### Results: minimum direct gaps of crystals of space group I-42m

For 10 crystals of space group I-42m, we calculated the minimum direct gaps with HSE06 in VASP, and the results are collected below. Structures were not relaxed in these runs but taken from a prior relaxation with PBEsol. Unlike the other columns, the mean atomic mass comes straight from the formula rather than from the calculations.

| crystal | mean atomic mass (u) | minimum direct gap (eV) |
|---|---|---|
| KNa2AsO4 | 28 | 5.73 |
| KTi2BiO6 | 44 | 3.56 |
| NaLaSn2O6 | 50 | 3.63 |
| ZrHf2TiO8 | 52 | 5.20 |
| HfSn3O8 | 55 | 3.52 |
| Al4SbAs3 | 57 | 1.80 |
| Cu2ZnSnSe4 | 78 | 0.60 |
| CdCu2SnSe4 | 84 | 0.61 |
| Ag2HgSnSe4 | 106 | 0.33 |
| GaCd2AgTe4 | 114 | 1.40 |

- KNa2AsO4 has the largest minimum direct gap in the table, at 5.73 eV, while Ag2HgSnSe4 has the smallest minimum direct gap, at 0.33 eV.
- Broadly speaking, crystals whose mean atomic mass is higher mostly have a smaller minimum direct gap.
- One exception is ZrHf2TiO8 against KTi2BiO6: ZrHf2TiO8 has the higher mean atomic mass (52 u against 44 u), yet its minimum direct gap is larger, at 5.20 eV compared with 3.56 eV.
- The mean minimum direct gap is 4.33 eV for the 5 crystals that contain oxygen and 0.95 eV for all the others.